The following table holds results for 13 films that contain germanium, namely their ionisation energy, band gap and electron affinity. These were computed with PBE in VASP. The calculations start from structures that were relaxed earlier with PBEsol.

```
crystal            crystal structure              film  ionisation energy (eV)  band gap (eV)  electron affinity (eV)
MgGeN2(010)                   Pna2_1            13.3 Å                    5.46          2.240                    3.22
SiGe3(11-20)                    P3m1   7.9 Å, H-capped                    4.70          1.433                    3.27
BeGeAs2(11-20)                  P3m1             3.8 Å                    5.55          1.428                    4.12
SiGe(110)                zinc blende   7.8 Å, H-capped                    4.56          1.227                    3.33
Si2Ge(11-20)                   P-3m1   7.8 Å, H-capped                    4.66          1.201                    3.46
SiGe5(100)                      Imm2   8.0 Å, H-capped                    4.48          1.137                    3.34
Si4GeSn(010)                    Imm2   8.0 Å, H-capped                    4.48          0.866                    3.62
Ge2Sn(11-20)                    P3m1   8.5 Å, H-capped                    4.45          0.749                    3.70
GeSn(110)                zinc blende  10.8 Å, H-capped                    4.42          0.514                    3.91
GePb4Te4Se(11-20)                R3m             6.6 Å                    4.55          0.503                    4.05
GeTe(001)                  rock salt            10.7 Å                    4.63          0.502                    4.12
SiGe2Sn(10-10)                P6_3mc  10.7 Å, H-capped                    4.38          0.452                    3.92
Ge2SnSe3(11-20)                 P3m1             6.0 Å                    4.53          0.429                    4.10
```

- Although BeGeAs2(11-20) and Ge2SnSe3(11-20) are close in electron affinity (4.12 eV and 4.10 eV), their band gap is clearly not the same, at 1.428 eV for BeGeAs2(11-20) and 0.429 eV for Ge2SnSe3(11-20).
- As a general tendency, the electron affinity and the band gap move in opposite directions: crystals whose electron affinity is larger usually have a smaller band gap.
- One exception is BeGeAs2(11-20) compared with Ge2Sn(11-20): its electron affinity is larger, 4.12 eV against 3.70 eV, but its band gap of 1.428 eV is larger than the 0.749 eV of Ge2Sn(11-20).
- Among the crystals, 6 contain silicon. Their mean electron affinity is 3.49 eV, compared with 3.89 eV for the remaining ones.